The table lists the electron affinity, ionisation energy and band gap of 7 films that contain gallium, calculated with LAK in VASP. Before these calculations, all structures had been relaxed with PBE.

\begin{tabular}{lrrrrr}
\hline
crystal & crystal structure & film & electron affinity (eV) & ionisation energy (eV) & band gap (eV) \\
\hline
Al3Ga3Bi2SbAs3(010) & Cm & 12.8 Å & 3.679 & 4.56 & 0.9 \\
Ga2SbAs(11-20) & P3m1 & 10.6 Å & 3.879 & 4.96 & 1.1 \\
GaInSbAs(11-20) & R3m & 8.8 Å & 3.797 & 4.97 & 1.2 \\
Ga3SbAs2(11-20) & P3m1 & 8.4 Å & 3.790 & 5.03 & 1.2 \\
Ga2In3As5(100) & I-4m2 & 8.5 Å & 3.908 & 5.16 & 1.3 \\
Ga3B2N5(110) & – & 8 Å, B at the surface & 4.834 & 6.33 & 1.5 \\
AlGaO3(100) & C2/m & 5.9 Å & 3.520 & 7.25 & 3.7 \\
\hline
\end{tabular}

In this set, the electron affinity does not follow the band gap in any clear way. At the two ends of the electron affinity range are Ga3B2N5(110), with 4.834 eV, and AlGaO3(100), with 3.520 eV.